# Maximum atomic spin moment and gap between filled and empty levels of point defects in crystals that contain tin

For 10 point defects in crystals that contain tin, the maximum atomic spin moment and gap between filled and empty levels were calculated with PBEsol using ABINIT. The results are given in the table.

| crystal | crystal structure | defect | max. spin moment of an atom (μB) | gap between filled and empty levels (eV) |
|---|---|---|---|---|
| SnSO | P2_13 | Sc-doped, cell of 24 atoms | 0.06 | 0.0 |
| HfSi2SnO8 | I-4m2 | Bi-doped, cell of 36 atoms | 0.24 | 0.4 |
| Rb2SnCl6 | Fm-3m | Cl-on-Sn antisite, cell of 36 atoms | 0.25 | 0.5 |
| SiGe2SnO8 | C2 | Al-doped, cell of 24 atoms | 0.27 | 0.1 |
| SnF2 | P4_12_12 | 25% In | 0.38 | 0.3 |
| HfSnO4 | Cmmm | 25% N, −0.8% biaxial strain in the (010) plane | 0.38 | 0.0 |
| ZnCdSnO4 | Pmma | Zn vacancy, cell of 27 atoms | 0.39 | 0.0 |
| Ge3Sn3N8 | R3 | C-doped, cell of 28 atoms | 0.52 | 0.4 |
| SnSiO4 | Cmmm | N-doped, cell of 24 atoms | 0.63 | 0.5 |
| TiSnO4 | Cmmm | V-doped, cell of 24 atoms | 0.87 | 0.2 |

Within this table, the gap between filled and empty levels cannot be inferred from the maximum atomic spin moment. The two show no clear trend. Of the crystals in the table, V-doped TiSnO4 has the largest maximum atomic spin moment (0.87 μB) and Sc-doped SnSO the smallest maximum atomic spin moment (0.06 μB).